This table presents the density and volume per atom of 10 crystals that contain hafnium. The values were computed with PBEsol using the unnamed code. The column for mean atomic mass follows from the formula of each crystal and does not depend on the calculations.

| crystal | structure | density (g/cm³) | volume per atom (Å³) | mean atomic mass (u) |
|---|---|---|---|---|
| HfVO4 | Cmmm | 7.32 | 11.087 | 48.90 |
| ZrHf2S6 | Immm | 6.05 | 19.549 | 71.17 |
| Hf3Nb2CN4 | R-3m | 11.74 | 11.166 | 78.93 |
| HfInN2 | P4/mmm | 10.86 | 12.282 | 80.33 |
| Hf2SnO6 | C222 | 4.37 | 24.140 | 63.52 |
| ZrHf3C4 | P4/mmm | 11.34 | 12.348 | 84.34 |
| Ba2HfSe4 | I4/mmm | 6.05 | 30.138 | 109.86 |
| HfTiSi2 | P2_1/m | 7.49 | 15.658 | 70.63 |
| HfMo2N | Cmmm | 11.22 | 14.223 | 96.10 |
| HfTaN2 | Amm2 | 14.78 | 10.882 | 96.86 |

A larger volume per atom is usually accompanied by a lower density in this table. Not every pair follows the trend. ZrHf3C4, whose volume per atom is larger than that of HfVO4 (12.348 Å³ versus 11.087 Å³), has a density of 11.34 g/cm³, which is higher than the 7.32 g/cm³ found for HfVO4. The difference in density between ZrHf3C4 and HfVO4 is explained by atomic mass alone. The atoms of ZrHf3C4 are heavier on average, at 84.34 u against 48.90 u, which more than offsets their larger volume per atom. The extremes of the volume per atom in this set are Ba2HfSe4, at 30.138 Å³, and HfTaN2, at 10.882 Å³, the former being the largest and the latter the smallest.